### Crystals of two elements: minimum direct gap, Poisson's ratio, elastic constant C11 and volume per atom

Listed are 12 crystals of two elements with their minimum direct gap, Poisson's ratio, elastic constant C11 and volume per atom, as calculated with r2SCAN+D3(BJ) in GPAW.

\begin{tabular}{lrrrr}
\hline
crystal & minimum direct gap (eV) & Poisson's ratio & C11 (GPa) & volume per atom (Å³) \\
\hline
CdSe (NiAs type) & 0.6 & 0.3998 & 100 & 22.791 \\
Mg2Pb (antifluorite) & 0.9 & 0.2026 & 83 & 25.959 \\
InP (wurtzite) & 1.2 & 0.2933 & 121 & 25.313 \\
SnI4 (P-43m) & 1.3 & 0.2195 & 9 & 46.706 \\
Rb2S (antifluorite) & 2.8 & 0.3189 & 31 & 38.212 \\
SiSe2 (I-42d) & 2.8 & 0.2298 & 54 & 25.392 \\
Li3As (Fm-3m) & 3.3 & 0.1563 & 67 & 13.848 \\
SnCl4 (P-43m) & 3.4 & 0.2230 & 13 & 29.651 \\
KH (rock salt) & 3.9 & 0.1987 & 36 & 21.547 \\
CsI (CsCl type) & 4.7 & 0.2394 & 26 & 47.654 \\
CsCl (CsCl type) & 5.9 & 0.2427 & 39 & 34.442 \\
NaF (rock salt) & 7.3 & 0.2345 & 129 & 12.004 \\
\hline
\end{tabular}

Where the volume per atom is larger, the elastic constant C11 is mostly lower. An exception: the volume per atom of Mg2Pb is larger than that of KH (25.959 Å³ against 21.547 Å³), whereas its elastic constant C11 is higher (83 GPa against 36 GPa). The volume per atom of InP (25.313 Å³) is close to that of SiSe2 (25.392 Å³), yet their elastic constant C11 differs clearly, 121 GPa against 54 GPa. The elastic constant C11 is highest for NaF, at 129 GPa, and lowest for SnI4, at 9 GPa.